Minimum direct gap, elastic constant C11, estimated Vickers hardness and heat capacity at 300 K of crystals that contain indium

The following 12 crystals that contain indium are listed with their minimum direct gap, elastic constant C11, estimated Vickers hardness and heat capacity at 300 K, as calculated with PBEsol in the program VASP 6.6.1. Whether every one of these crystals can actually be made is not something these calculations reveal. Some are known only on paper.

```
crystal     structure  minimum direct gap (eV)  C11 (GPa)  estimated Vickers hardness (GPa)  isobaric heat capacity at 300 K (J/(K·mol of atoms))
InB3N4          P-43m                     3.36      456.5                                23                                                 13.82
GaInN2          P-4m2                     0.29      282.3                                11                                                 18.88
In2BP3          I-4m2                     0.27      141.7                                 6                                                 21.44
AlGa2InAs4      I-42m                     0.47       98.9                                 6                                                 23.17
AlGa2InAs4      P-42m                     0.43       98.5                                 6                                                 23.19
Al3InAs4        P-43m                     1.30       99.8                                 5                                                 22.59
Al3InAs4          R3m                     0.92      121.2                                 5                                                 22.63
AlIn4P5         I-4m2                     0.96      125.0                                 5                                                 22.30
AlIn2AsP2       I-4m2                     0.85      122.5                                 5                                                 22.51
In4AsP3         P-43m                     0.31       90.3                                 5                                                 22.98
Al3InSb4        P-43m                     0.91       75.0                                 4                                                 23.21
InAlSb2           R3m                     0.40       84.8                                 4                                                 23.61
```

There is a tendency for the elastic constant C11 to be lower where the heat capacity at 300 K is higher. The trend does not hold everywhere. Compared with In4AsP3, AlGa2InAs4 (I-42m) has a higher heat capacity at 300 K (23.17 J/(K·mol of atoms) against 22.98 J/(K·mol of atoms)), but its elastic constant C11 is higher (98.9 GPa against 90.3 GPa). Of the crystals listed, 8 contain aluminium. Their mean heat capacity at 300 K is 22.90 J/(K·mol of atoms), while that of the others is 19.28 J/(K·mol of atoms). The highest heat capacity at 300 K in the table belongs to InAlSb2 (23.61 J/(K·mol of atoms)), the lowest to InB3N4 (13.82 J/(K·mol of atoms)).